On the density, lattice parameter a and density of states near the Fermi level of crystals with the antifluorite structure

Here I collect 8 crystals with the antifluorite structure together with their density, lattice parameter a and density of states near the Fermi level. All values come from my own LAK calculations in VASP 6.6.1.

| crystal | density (g/cm³) | a (Å) | DOS within 0.2 eV of the Fermi level (states/eV per atom) |
|---|---|---|---|
| V2Ni | 5.989 | 5.63 | 1.82 |
| Fe2Ni | 6.490 | 5.59 | 0.65 |
| Si2Sn | 4.158 | 6.54 | 0.49 |
| Al2Pt | 7.964 | 5.92 | 0.37 |
| Al2Pd | 5.046 | 5.95 | 0.37 |
| Ga2Pd | 7.410 | 6.04 | 0.37 |
| Ga2Au | 9.296 | 6.22 | 0.31 |
| Mg2Sn | 3.482 | 6.83 | 0.06 |

On the whole, crystals with a larger lattice parameter a have a lower density of states near the Fermi level, though the rule is not strict. I would point to Si2Sn and Al2Pt as a case that goes against this. Although Si2Sn has the larger lattice parameter a (6.54 Å, compared with 5.92 Å), its density of states near the Fermi level (0.49 states/eV per atom) is higher than that of Al2Pt (0.37 states/eV per atom). At one end of the range in lattice parameter a stands Mg2Sn with 6.83 Å, at the other Fe2Ni with 5.59 Å. The lattice parameter a hardly separates V2Ni from Fe2Ni, at 5.63 Å and 5.59 Å, while the density of states near the Fermi level does, at 1.82 states/eV per atom and 0.65 states/eV per atom.